# Table of computed maximum atomic spin moments for crystals of space group P6/mmm

Calculations with vdW-DF-cx in SIESTA 5.4.2 provided the maximum atomic spin moments of the 6 crystals of space group P6/mmm collected in the following table. The calculations rest on crystal structures obtained beforehand by relaxation with PBEsol. The mean atomic mass given in the table is not a result of the calculations. It follows directly from the chemical formula.

```
crystal   mean atomic mass (u)  max. spin moment of an atom (μB)
NbFe6Pb6                   129                              2.44
NbFe6Sn6                    88                              2.18
NbFe6Ge6                    66                              1.33
NbFe6Si6                    46                              1.16
CrB2                        25                              0.63
YNi5                        64                              0.27
```

Of all the entries, NbFe6Pb6 shows the largest maximum atomic spin moment (2.44 μB), while YNi5 shows the smallest maximum atomic spin moment (0.27 μB). A higher mean atomic mass is, for the most part, accompanied by a larger maximum atomic spin moment. YNi5 and NbFe6Si6 do not follow the tendency. The mean atomic mass is 64 u for YNi5 and 46 u for NbFe6Si6, so higher for YNi5, while the maximum atomic spin moment of YNi5 (0.27 μB) is smaller than that of NbFe6Si6 (1.16 μB). Descending one group of the periodic table in a single element gives the series NbFe6Si6 1.16 μB, NbFe6Ge6 1.33 μB, NbFe6Sn6 2.18 μB, NbFe6Pb6 2.44 μB, along which the maximum atomic spin moment increases throughout.